Calculated density and mean nearest-neighbour distance for crystals that contain nickel

The table lists the density and mean nearest-neighbour distance of 10 crystals that contain nickel, calculated with GFN1-xTB in tblite. Mean atomic masses are given for reference and follow from the formulae.

| crystal | structure | density (g/cm³) | mean atomic mass (u) | mean nearest-neighbour distance (Å) |
|---|---|---|---|---|
| NiIr11 | P-6m2 | 19.8 | 181.09 | 2.75 |
| NiRu7 | Im-3m | 10.8 | 95.77 | 2.67 |
| NiRu11 | P-6m2 | 11.6 | 97.54 | 2.67 |
| NiRu11 | Pmm2 | 11.6 | 97.54 | 2.66 |
| Co6NiPtSi8 | R3 | 7.1 | 52.00 | 2.37 |
| Co2Ni2Si7Sn | Fmm2 | 5.3 | 45.88 | 2.37 |
| Co3NiSi4 | P2_1 | 6.1 | 43.48 | 2.37 |
| Co4Ni4Si3Ge | Pm | 7.7 | 52.28 | 2.36 |
| Co2Ni2Si3Ge | Pm | 6.3 | 49.02 | 2.34 |
| NiSi | zinc blende | 4.0 | 43.39 | 2.27 |

Values of mean nearest-neighbour distance range from 2.27 Å for NiSi to 2.75 Å for NiIr11. As a tendency, a larger mean nearest-neighbour distance goes with a higher mean atomic mass. For Co2Ni2Si7Sn and Co4Ni4Si3Ge the order is different: Co2Ni2Si7Sn has the larger mean nearest-neighbour distance (2.37 Å versus 2.36 Å), while its mean atomic mass (45.88 u) is lower than that of Co4Ni4Si3Ge (52.28 u). Another exception is Co3NiSi4. Although it has a larger mean nearest-neighbour distance than Co2Ni2Si3Ge (2.37 Å compared with 2.34 Å), its mean atomic mass of 43.48 u is lower than the 49.02 u found for Co2Ni2Si3Ge.

Calculations of this kind do not show whether all of these crystals can be made, and some exist only on paper.